The table below lists the distance to the site's neighbours and change in volume per atom of 13 point defects in crystals that contain silicon, all calculated with LDA in CP2K.

| crystal | crystal structure | defect | mean distance to neighbours (Å) | change in volume (%) |
|---|---|---|---|---|
| Si7C | Amm2 | Sb-doped, cell of 32 atoms | 2.584 | 2.48 |
| SiGe3 | P-6m2 | In-doped, cell of 32 atoms | 2.513 | 1.50 |
| SiGe5 | P-3m1 | 3.33% In | 2.544 | 1.21 |
| Si3Ge3Sn2 | P3m1 | Bi-doped, cell of 32 atoms | 2.653 | 1.12 |
| SiGeSn2 | R3m | 14.3% In | 2.659 | 0.91 |
| SiSn | R3m | 6.67% Sb | 2.609 | 0.52 |
| Si2GeC | P-4m2 | 6.25% Al | 2.069 | 0.41 |
| Si3Ge2 | R-3m | Ga-doped, cell of 30 atoms | 2.394 | 0.38 |
| SiGe | P2_1/m | 12.5% Ga, −1.2% biaxial strain in the (001) plane | 2.389 | 0.12 |
| V2SiC | R-3m | 14.3% N | 1.959 | -0.01 |
| Si3Ge | P-6m2 | 1.85% P | 2.361 | -0.17 |
| Si3C | P-4m2 | 3.33% P, +1.2% biaxial strain in the (001) plane | 2.246 | -0.65 |
| Si | Cmcm | B-doped, cell of 36 atoms | 2.036 | -2.67 |

- The change in volume per atom spans the range from -2.67 % for B-doped Si to 2.48 % for Sb-doped Si7C.
- A larger change in volume per atom tends to go with a larger distance to the site's neighbours in this table.
- The comparison of Sb-doped Si7C with SiGeSn2 with 14.3% In goes against the trend. With 2.48 % to 0.91 %, Sb-doped Si7C has the larger change in volume per atom, but with 2.584 Å to 2.659 Å, its distance to the site's neighbours is the smaller of the two.
- In-doped SiGe3 and SiSn with 6.67% Sb break the pattern too: In-doped SiGe3 has the larger change in volume per atom (1.50 % against 0.52 %), yet its distance to the site's neighbours, at 2.513 Å, is smaller than that of SiSn with 6.67% Sb (2.609 Å).